Films with (100) faces, computed minimum direct gap and surface energy

Calculations with PBE+D3 in SIESTA 5.4.2 were carried out for 9 films with (100) faces. The table gives the resulting minimum direct gap and surface energy.

```
crystal         crystal structure    film  minimum direct gap (eV)  surface energy (J/m²)
NaZnP(100)                 P4/nmm   8.0 Å                      0.8                  0.918
AgP2(100)                  P2_1/c  11.3 Å                      1.1                  0.651
CaHgF4(100)                  Cmmm  10.9 Å                      2.2                  0.568
MgPbO2(100)                P4/nmm   9.6 Å                      1.4                  0.927
LaSbO4(100)                  Pbcn   8.1 Å                      2.1                  1.352
ZnSnO3(100)                  C2/m  19.0 Å                      0.5                  0.978
AlGa4As4P(100)              I-4m2   4.0 Å                      1.6                  0.698
CdSO4(100)                 Pmn2_1  13.2 Å                      3.0                  0.637
SiGeO4(100)                  Cmmm   6.1 Å                      2.7                  1.255
```

Of the crystals in the table, CdSO4(100) has the largest minimum direct gap (3.0 eV) and ZnSnO3(100) the smallest (0.5 eV). Comparing the surface energy with the minimum direct gap across the table reveals no clear pattern.